**The lattice parameter a and lattice parameter b of crystals of space group Pmm2 that contain nitrogen**

The table below lists the lattice parameter a and lattice parameter b of 9 crystals of space group Pmm2 that contain nitrogen, which I calculated with rVV10 in VASP. The column with the mean atomic mass needs no calculation, since the formula already fixes it.

\begin{tabular}{lrrr}
\hline
crystal & mean atomic mass (u) & a (Å) & b (Å) \\
\hline
Al2B2AsN3 & 24 & 3.0423 & 7.0517 \\
Ga2B2AsN3 & 35 & 3.1056 & 6.9970 \\
Ti2TaNbN4 & 53 & 2.9826 & 5.4180 \\
Ga2B2PN3 & 29 & 3.0765 & 6.8044 \\
HfTa2NbN4 & 86 & 3.0082 & 5.8543 \\
AlB3As2N2 & 30 & 3.1672 & 6.6284 \\
Zr2TaNbN4 & 64 & 3.0987 & 5.5967 \\
GaB3P2N2 & 24 & 3.0754 & 6.7639 \\
Hf2TaNbN4 & 86 & 3.0773 & 5.5782 \\
\hline
\end{tabular}

On the whole, crystals with a larger lattice parameter b have a lower mean atomic mass, though the rule is not strict. Compare HfTa2NbN4 and Ti2TaNbN4. The lattice parameter b is 5.8543 Å for HfTa2NbN4 and 5.4180 Å for Ti2TaNbN4, the mean atomic mass 86 u and 53 u. Here the crystal with the larger lattice parameter b has the higher mean atomic mass, contrary to the trend. I find no consistent direction in the lattice parameter b along Ti2TaNbN4 5.4180 Å, Zr2TaNbN4 5.5967 Å, Hf2TaNbN4 5.5782 Å, although one element simply moves down its group.